# Density and density of states near the Fermi level, crystals of two elements

Calculated density and density of states near the Fermi level for 13 crystals of two elements. Method r2SCAN, program unnamed. The mean atomic mass column comes from the formula, not from the calculations.

```
crystal	density (g/cm³)	mean atomic mass (u)	DOS within 0.2 eV of the Fermi level (states/eV per atom)
V3Pt (Pm-3n)	10.6	86.98	1.31
SiSn (R3m)	4.5	73.40	0.10
CdAu5 (F-43m)	15.8	182.88	0.23
NiCu3 (Pmmm)	9.3	62.33	0.49
AlCu (P3m1)	5.6	45.26	0.28
Al5Mo3 (P4/mmm)	5.8	52.84	0.61
Mo3B2 (P4/mbm)	9.0	61.89	0.47
V2Pd (P4/nmm)	8.4	69.43	0.86
Nb3Cu2 (I4/mmm)	8.6	81.16	0.59
Ag2Sn (Cmcm)	9.2	111.48	0.24
CuAu (P4/mmm)	14.9	130.26	0.29
Al2Sn (P6_222)	4.8	57.56	0.45
NiW (CsCl type)	15.3	121.27	1.28
```

Crystals with a higher density mostly have a higher mean atomic mass as well. NiCu3 vs Nb3Cu2: the density of NiCu3 is higher (9.3 g/cm³ vs 8.6 g/cm³), its mean atomic mass lower (62.33 u vs 81.16 u). Contrary to the trend. The volume per atom of Nb3Cu2 is 15.643 Å³, that of NiCu3 is 11.130 Å³. This is why Nb3Cu2 ends up less dense than NiCu3 despite its heavier atoms. The highest density belongs to CdAu5 (15.8 g/cm³) and the lowest to SiSn (4.5 g/cm³). The 3 crystals that contain aluminium average 5.4 g/cm³ in density. The others average 10.6 g/cm³.